Density, lattice parameter a and lattice parameter b of crystals of space group Cmm2 that contain selenium: calculated values

In the table, calculated values of the density, lattice parameter a and lattice parameter b are given for 9 crystals of space group Cmm2 that contain selenium. The calculations were performed with VASP at the PBE level.

| crystal | density (g/cm³) | a (Å) | b (Å) |
|---|---|---|---|
| VCu3Se2S2 | 4.5 | 7.69 | 7.982 |
| NbCu3Se2S2 | 4.7 | 7.83 | 8.109 |
| TaCu3Se2S2 | 5.5 | 7.84 | 8.128 |
| MgZn2CdSe2S2 | 4.2 | 8.08 | 8.166 |
| In5CuSe4S4 | 4.7 | 8.07 | 8.306 |
| Zn2BeCdTe2Se2 | 5.3 | 8.43 | 8.471 |
| Zn2Cd3Hg3Se8 | 6.2 | 8.64 | 8.637 |
| Zn2CdHgTe2Se2 | 6.0 | 8.69 | 8.782 |
| In8Te6SeS | 5.7 | 7.13 | 12.081 |

A higher density is, in most cases, accompanied by a larger lattice parameter b. A departure from this tendency is seen for NbCu3Se2S2 and MgZn2CdSe2S2. Although the density of NbCu3Se2S2 (4.7 g/cm³) is higher than that of MgZn2CdSe2S2 (4.2 g/cm³), its lattice parameter b is smaller, at 8.109 Å against 8.166 Å. For the 3 entries that contain tellurium, the lattice parameter b averages 9.778 Å. The remaining entries average 8.221 Å.